## Calculated net spin moment per atom, surface energy and mean nearest-neighbour distance for films that contain vanadium

The table below gives net spin moment per atom, surface energy and mean nearest-neighbour distance for 7 films that contain vanadium, all calculated with PBEsol using Quantum ESPRESSO.

| crystal | crystal structure | film | net moment per atom (μB) | surface energy (J/m²) | mean nearest-neighbour distance (Å) |
|---|---|---|---|---|---|
| TiVO4(100) | Cmmm | 12.9 Å | 0.2 | 0.4 | 1.8324 |
| VPd3(100) | I4/mmm | 7.6 Å | 0.2 | 2.2 | 2.5777 |
| TaVN2(11-20) | P-6m2 | 5.7 Å | 0.1 | 3.3 | 1.9917 |
| TaVO4(100) | Cmmm | 9.8 Å | 0.3 | 1.2 | 1.9147 |
| VCrO4(110) | Cmcm | 13.8 Å | 0.5 | 1.4 | 1.7358 |
| VNiSi(110) | half-Heusler | 5.7 Å | 0.1 | 2.2 | 2.2929 |
| VSnO4(100) | Cmmm | 6.5 Å | 0.2 | 0.8 | 1.8795 |

Surface energy ranges from 0.4 J/m² for TiVO4(100) up to 3.3 J/m² for TaVN2(11-20). I see a general tendency for a higher surface energy to go with a larger mean nearest-neighbour distance. One case against the trend: for VCrO4(110) the surface energy is 1.4 J/m² and the mean nearest-neighbour distance is 1.7358 Å, for VSnO4(100) the surface energy is 0.8 J/m² and the mean nearest-neighbour distance is 1.8795 Å. The higher surface energy here comes with the smaller mean nearest-neighbour distance. Of the entries, 4 contain oxygen. Their mean surface energy is 0.9 J/m², while the other crystals come to 2.6 J/m².